Maximum gap near the Fermi level and maximum atomic spin moment of tellurium-doped crystals that contain chlorine

Values of maximum gap near the Fermi level and maximum atomic spin moment for 10 tellurium-doped crystals that contain chlorine. They were calculated in GPAW with PBE.

| crystal | crystal structure | defect | max. gap near the Fermi level (eV) | max. spin moment of an atom (μB) |
|---|---|---|---|---|
| Li4BrCl3 | Cmmm | Te-doped, cell of 32 atoms | 3.74 | 0.320 |
| Cs2HfCl6 | Fm-3m | Te-doped, cell of 36 atoms | 2.35 | 0.346 |
| LiCl | wurtzite | Te-doped, cell of 48 atoms | 3.77 | 0.338 |
| CsRbCl2O6 | R3m | Te-doped, cell of 30 atoms | 4.04 | 0.144 |
| CsRb3ICl3 | Pm-3m | Te-doped, cell of 32 atoms | 3.42 | 0.339 |
| MgCl2 | P4_2/mnm | Te-doped, −1% biaxial strain in the (001) plane, cell of 24 atoms | 2.42 | 0.372 |
| K4NaCl5 | R-3m | Te-doped, cell of 30 atoms | 2.98 | 0.349 |
| CaHCl | P6_3/mmc | Te-doped, cell of 24 atoms | 3.17 | 0.249 |
| Cs2LiCl3 | Cmcm | Te-doped, cell of 24 atoms | 3.05 | 0.349 |
| NaLiBrCl | R3m | Te-doped, −1.5% biaxial strain in the (0001) plane, cell of 28 atoms | 3.06 | 0.314 |

The maximum gap near the Fermi level mostly runs against the maximum atomic spin moment. A larger maximum atomic spin moment tends to mean a smaller maximum gap near the Fermi level. Te-doped LiCl goes against this: its maximum atomic spin moment is larger than that of Te-doped CaHCl (0.338 μB against 0.249 μB), yet its maximum gap near the Fermi level is larger (3.77 eV against 3.17 eV). Maximum atomic spin moment ranges from 0.144 μB for Te-doped CsRbCl2O6 to 0.372 μB for Te-doped MgCl2.